**The maximum atomic spin moment and substitution energy of nitrogen-doped crystals**

Below are the maximum atomic spin moment and substitution energy of 13 nitrogen-doped crystals. None of these numbers comes from experiment. They were all calculated in GPAW 26.7.0 at the PBEsol level.

| crystal | crystal structure | defect | max. spin moment of an atom (μB) | substitution energy (eV) |
|---|---|---|---|---|
| Na2Mn3O7 | P-1 | N-doped, cell of 24 atoms | 2.714 | 3.58 |
| VWO4 | Cmmm | N-doped, cell of 24 atoms | 1.373 | 2.67 |
| VO2 | P4_2/mnm | N-doped, cell of 24 atoms | 0.940 | 3.17 |
| VPbO3 | P4mm | N-doped, cell of 30 atoms | 0.824 | 2.52 |
| VSi3C4 | P3m1 | N-doped, cell of 32 atoms | 0.620 | −1.19 |
| CdH2O2 | – | N-doped, sheet, cell of 35 atoms | 0.207 | 4.49 |
| TiSiO4 | Cmmm | N-doped, cell of 24 atoms | 0.207 | 4.85 |
| KLaTi2O6 | P4/mmm | N-doped, cell of 40 atoms | 0.207 | 5.43 |
| MgZnO2 | R-3m | N-doped, +2.4% biaxial strain in the (0001) plane, cell of 28 atoms | 0.197 | 5.01 |
| ScAlCu2O4 | P-3m1 | N-doped, cell of 32 atoms | 0.172 | 4.65 |
| ScIn2Cu3O6 | C2/m | N-doped, cell of 36 atoms | 0.168 | 4.02 |
| ZnO | P4_2/mnm | N-doped, cell of 32 atoms | 0.141 | 4.45 |
| TiSiC2 | P3m1 | N-doped, −1.5% biaxial strain in the (0001) plane, cell of 32 atoms | 0.097 | −2.68 |

For N-doped Na2Mn3O7 the maximum atomic spin moment is 2.714 μB. No crystal in the table goes above that. For N-doped TiSiC2 it is 0.097 μB, and none goes below. Look at the substitution energy and maximum atomic spin moment columns side by side. No clear trend appears in this set. The defects are neutral. Their energies are for atoms exchanged with the pure elements.